## Calculated volume per atom and density for crystals that contain germanium

We calculated the volume per atom and density of 6 crystals that contain germanium with r2SCAN in VASP. The table gives the values. Unlike the other columns, the mean atomic mass did not come from the calculations. It followed directly from the formula.

| crystal | volume per atom (Å³) | mean atomic mass (u) | density (g/cm³) |
|---|---|---|---|
| TaGe (Cmmm) | 19.3 | 126.79 | 10.89 |
| Ta2W3Si8Ge2 (Fmm2) | 14.2 | 85.56 | 10.03 |
| TiGeO3 (P4mm) | 12.6 | 33.70 | 4.45 |
| Ni8Si7Ge (Cm) | 12.1 | 46.17 | 6.35 |
| Ni2Ge (P-62m) | 11.7 | 63.34 | 9.01 |
| ZrSi2GeO8 (I-42m) | 10.0 | 29.00 | 4.80 |

In this set, the volume per atom was largest for TaGe, with 19.3 Å³, and smallest for ZrSi2GeO8, with 10.0 Å³. Across the table, the mean atomic mass was generally higher for crystals whose volume per atom was larger. Against this tendency, TiGeO3 had a larger volume per atom than Ni2Ge (12.6 Å³ against 11.7 Å³) but a mean atomic mass that was lower (33.70 u against 63.34 u).